A table of crystals that contain thallium with their electronic permittivity and mean nearest-neighbour distance

In this exercise we examine 10 crystals that contain thallium. The table reports their electronic permittivity and mean nearest-neighbour distance, each calculated with PBEsol as implemented in VASP.

| crystal | structure | electronic relative permittivity | mean nearest-neighbour distance (Å) |
|---|---|---|---|
| CsTiTlF6 | P3m1 | 2.733 | 2.113 |
| TlAgGeF6 | F-43m | 2.740 | 2.018 |
| NaZn2TlF6 | Pmm2 | 2.845 | 2.146 |
| NbTlF8 | Amm2 | 3.039 | 1.994 |
| Tl2SnCl6 | Fm-3m | 4.055 | 2.672 |
| CsTlP2S6 | Imm2 | 5.024 | 2.292 |
| Tl2AgBiCl6 | Fm-3m | 5.143 | 2.827 |
| TlF | CsCl type | 5.942 | 2.877 |
| TaTl3Se4 | I-43m | 8.431 | 2.696 |
| VTl3Se4 | I-43m | 10.115 | 2.595 |

On the whole, crystals with a higher electronic permittivity also have a larger mean nearest-neighbour distance. Consider, as a counterexample, VTl3Se4 and Tl2AgBiCl6. The electronic permittivity is 10.115 for VTl3Se4 and 5.143 for Tl2AgBiCl6, whereas the mean nearest-neighbour distance is 2.595 Å and 2.827 Å, so the mean nearest-neighbour distance of VTl3Se4 is smaller despite its higher electronic permittivity. The tendency also fails for NbTlF8 compared with CsTiTlF6. The electronic permittivity of NbTlF8 is higher, 3.039 as opposed to 2.733, yet NbTlF8 has the smaller mean nearest-neighbour distance, 1.994 Å as against 2.113 Å. Among these crystals, TlF has the largest mean nearest-neighbour distance and NbTlF8 the smallest.